We calculated the substitution energy, distance to the site's neighbours, change in volume per atom and gap between filled and empty levels of 10 indium-doped crystals that contain nitrogen with PBEsol in VASP and list the results below.

```
crystal     crystal structure                      defect  substitution energy (eV)  mean distance to neighbours (Å)  change in volume (%)  gap between filled and empty levels (eV)
Si3Sn3N8                  P-6  In-doped, cell of 28 atoms                      4.58                           2.0838                   4.1                                       0.0
Si3Ge2SnN8                 C2  In-doped, cell of 28 atoms                      4.66                           2.0844                   4.5                                       0.0
GaAl3N4                  P3m1  In-doped, cell of 32 atoms                      1.87                           2.0840                   2.2                                       2.8
AlBN2                   P-4m2  In-doped, cell of 32 atoms                      4.54                           2.0324                   2.8                                       3.0
YSc5N6                   P2/m  In-doped, cell of 24 atoms                      4.76                           2.3119                   1.1                                       0.2
Hf3Si3N8                   C2  In-doped, cell of 28 atoms                      2.35                           2.2058                   4.6                                       0.0
Sc3AlN4                I4/mmm  In-doped, cell of 32 atoms                      2.59                           2.3072                   2.2                                       0.4
SiGeSnN4                   Pm  In-doped, cell of 28 atoms                      1.51                           2.1028                   6.5                                       0.0
GaAlN2                     Cm  In-doped, cell of 36 atoms                      3.39                           2.1066                   2.3                                       2.5
MgSiN2                   R-3m  In-doped, cell of 28 atoms                      6.03                           2.2726                   4.7                                       0.0
```

Ordered by change in volume per atom, the crystals fall roughly into the reverse order of gap between filled and empty levels. The trend does not hold for In-doped AlBN2 relative to In-doped YSc5N6. The change in volume per atom is larger for In-doped AlBN2 (2.8 %) than for In-doped YSc5N6 (1.1 %), while the gap between filled and empty levels is larger for In-doped AlBN2 (3.0 eV) than for In-doped YSc5N6 (0.2 eV). The defects carry no charge, and their energies assume exchange of atoms with the pure elements.